The band gap, Young's modulus, minimum optical phonon frequency and volume per atom of crystals of space group Pnnm

For 12 crystals of space group Pnnm, the band gap, Young's modulus, minimum optical phonon frequency and volume per atom were calculated with PBEsol using the unnamed code and are given below.

| crystal | band gap (eV) | Young's modulus (GPa) | min. optical phonon at Γ (cm⁻¹) | volume per atom (Å³) |
|---|---|---|---|---|
| HfMoN2 | 0.00 | 474 | 125 | 10.73 |
| TiMoN2 | 0.00 | 531 | 161 | 9.60 |
| NbMoN2 | 0.00 | 502 | 142 | 10.19 |
| VMoN2 | 0.00 | 577 | 122 | 9.14 |
| Pt2B | 0.00 | 172 | 60 | 12.87 |
| FeP2 | 0.40 | 392 | 210 | 12.28 |
| LiCr3O8 | 0.41 | 101 | 109 | 11.54 |
| OsP2 | 0.78 | 398 | 155 | 14.55 |
| CaI2 | 3.34 | 22 | 33 | 39.77 |
| MgCl2 | 4.78 | 55 | 56 | 21.39 |
| CaCl2 | 5.36 | 31 | 41 | 27.34 |
| CaF2 | 6.84 | 64 | 50 | 15.68 |

The minimum optical phonon frequency spans from 33 cm⁻¹ for CaI2 to 210 cm⁻¹ for FeP2. A higher minimum optical phonon frequency mostly goes with a higher Young's modulus. The trend does not hold for FeP2 and VMoN2. Although the minimum optical phonon frequency of FeP2 is higher (210 cm⁻¹ versus 122 cm⁻¹), its Young's modulus, 392 GPa, is lower than that of VMoN2, 577 GPa. The mean minimum optical phonon frequency is 41 cm⁻¹ among the 3 crystals that contain calcium and 127 cm⁻¹ among the others.

Measured band gaps are typically larger than those obtained with PBEsol.